A computational survey of maximum zone-centre phonon frequency without LO shift and volume per atom in crystals of three elements

The maximum zone-centre phonon frequency without LO shift and volume per atom of 8 crystals of three elements were determined by PET-MAD-S 1.6 calculations in UPET and are presented below.

| crystal | structure | max. phonon at Γ, no LO shift (cm⁻¹) | volume per atom (Å³) |
|---|---|---|---|
| Hf3C2N | C2/m | 668 | 12.2 |
| TiNb4N5 | Immm | 612 | 10.5 |
| AlGa2P3 | P3m1 | 441 | 20.3 |
| Li2CuBi | Heusler | 332 | 16.8 |
| Ca3SnO | Pm-3m | 292 | 22.4 |
| ZrSnSe4 | P-4m2 | 236 | 25.7 |
| CuAgSn2 | Pmm2 | 193 | 21.2 |
| CsZnBi | P4/nmm | 150 | 35.9 |

A higher maximum zone-centre phonon frequency without LO shift is, for the most part, accompanied by a smaller volume per atom. A counterexample is given by Hf3C2N and TiNb4N5. With a maximum zone-centre phonon frequency without LO shift of 668 cm⁻¹, Hf3C2N exceeds TiNb4N5 (612 cm⁻¹) in this respect, but its volume per atom, 12.2 Å³, is larger than the 10.5 Å³ found for TiNb4N5. Separating the 3 crystals that contain tin from the rest gives mean maximum zone-centre phonon frequency without LO shift values of 240 cm⁻¹ and 441 cm⁻¹, respectively.